We calculated formation energy, effective electron mass and volume per atom for 6 crystals of space group I4_1/amd. All values come from WC calculations carried out in SIESTA 5.4.2.

```
crystal	formation energy (eV/atom)	electron mass (mₑ)	volume per atom (Å³)
SrLi4N2	-0.65	0.251	14.071
HfCdN2	-1.06	0.203	12.589
BaAu2O2	-1.19	0.321	18.649
BaAg2O2	-1.24	0.820	18.148
BaCu2O2	-1.41	0.344	16.090
BaLi2O2	-2.09	0.410	15.757
```

On the whole, formation energy and effective electron mass move in opposite directions here: where the formation energy is higher, the effective electron mass is mostly smaller. A departure from this pattern is seen for SrLi4N2 and HfCdN2. Their formation energies are -0.65 eV/atom and -1.06 eV/atom, so SrLi4N2 has the higher formation energy, but the effective electron masses are 0.251 mₑ and 0.203 mₑ, so the effective electron mass of SrLi4N2 is larger.

The largest effective electron mass in the table belongs to BaAg2O2 (0.820 mₑ), the smallest to HfCdN2 (0.203 mₑ). No consistent trend in effective electron mass appears in the series BaCu2O2 0.344 mₑ, BaAg2O2 0.820 mₑ, BaAu2O2 0.321 mₑ, although only one element changes, each time to the next member of its group.